Band gaps of crystals of space group R-3

HSE06 calculations with VASP 6.6.1 were performed for 6 crystals of space group R-3, and the resulting band gaps are given in the table. The geometries used here were obtained from an earlier relaxation with rev-vdW-DF2. The values of the mean atomic mass are derived from the composition alone and are not results of the calculations.

| crystal | mean atomic mass (u) | band gap (eV) |
|---|---|---|
| LiCoPO4 | 22.98 | 4.57 |
| GeSiO3 | 29.74 | 3.82 |
| CdPSe3 | 76.06 | 2.12 |
| FeBr3 | 73.89 | 2.04 |
| GaPSe3 | 67.52 | 0.00 |
| TiNb2Se6 | 78.61 | 0.00 |

As a general tendency, crystals whose mean atomic mass is higher have a smaller band gap. This tendency is not followed by CdPSe3 and GaPSe3. Although the mean atomic mass of CdPSe3 is higher (76.06 u against 67.52 u), its band gap of 2.12 eV is larger than the 0.00 eV of GaPSe3. The 3 crystals that contain selenium show a mean band gap of 0.71 eV, compared with 3.48 eV for the remaining ones.